For 16 crystals that contain tellurium, the densities were calculated in the unnamed code with PBE. The results are tabulated here. Mean atomic mass: from the formula, not computed.

```json
[
  {"crystal": "TaTe2H", "structure": "I4mm", "mean atomic mass (u)": 109.29, "density (g/cm³)": 8.700},
  {"crystal": "PbTe", "structure": "NiAs type", "mean atomic mass (u)": 167.40, "density (g/cm³)": 7.722},
  {"crystal": "TiTl2Te3", "structure": "C2/c", "mean atomic mass (u)": 139.90, "density (g/cm³)": 7.320},
  {"crystal": "Mo2Te", "structure": "P6_3/mmc", "mean atomic mass (u)": 106.50, "density (g/cm³)": 6.784},
  {"crystal": "MoTe2", "structure": "P4/mmm", "mean atomic mass (u)": 117.05, "density (g/cm³)": 6.670},
  {"crystal": "Bi2Te5", "structure": "P4/mmm", "mean atomic mass (u)": 150.85, "density (g/cm³)": 6.630},
  {"crystal": "Sn2TeO", "structure": "P6/mmm", "mean atomic mass (u)": 95.25, "density (g/cm³)": 6.265},
  {"crystal": "CdTe4", "structure": "P4/mmm", "mean atomic mass (u)": 124.56, "density (g/cm³)": 6.038},
  {"crystal": "FePTe3", "structure": "cubic perovskite", "mean atomic mass (u)": 93.92, "density (g/cm³)": 5.479},
  {"crystal": "TiSiTe3", "structure": "P-6m2", "mean atomic mass (u)": 91.75, "density (g/cm³)": 5.273},
  {"crystal": "ScInTeSe", "structure": "P3m1", "mean atomic mass (u)": 91.59, "density (g/cm³)": 5.220},
  {"crystal": "SbTe2I", "structure": "P6/mmm", "mean atomic mass (u)": 125.97, "density (g/cm³)": 5.166},
  {"crystal": "SrIn2Te2S2", "structure": "C2/m", "mean atomic mass (u)": 90.94, "density (g/cm³)": 4.625},
  {"crystal": "BeCd2Te3", "structure": "P6/mmm", "mean atomic mass (u)": 102.77, "density (g/cm³)": 4.230},
  {"crystal": "Mg3BeTe4", "structure": "P-43m", "mean atomic mass (u)": 74.04, "density (g/cm³)": 3.932},
  {"crystal": "Mg5Te2", "structure": "R-3m", "mean atomic mass (u)": 53.82, "density (g/cm³)": 3.479}
]
```

Of all entries, TaTe2H shows the highest density (8.700 g/cm³) and Mg5Te2 the lowest density (3.479 g/cm³). Where the density is higher, the mean atomic mass is usually higher too. One case against the trend: for TaTe2H the density is 8.700 g/cm³ and the mean atomic mass is 109.29 u, for Bi2Te5 the density is 6.630 g/cm³ and the mean atomic mass is 150.85 u. The higher density here comes with the lower mean atomic mass. The heavier atoms of Bi2Te5 are outweighed by the room they take up, 37.78 Å³ per atom against 20.86 Å³ for TaTe2H. That is why Bi2Te5 is less dense. The same holds for Sn2TeO against SbTe2I: density 6.265 g/cm³ against 5.166 g/cm³, hence higher for Sn2TeO, while the mean atomic mass of Sn2TeO (95.25 u) is lower than the 125.97 u of SbTe2I. SbTe2I is the less dense of the two although its atoms are heavier. The reason is the volume per atom: 40.49 Å³ for SbTe2I against 25.25 Å³ for Sn2TeO.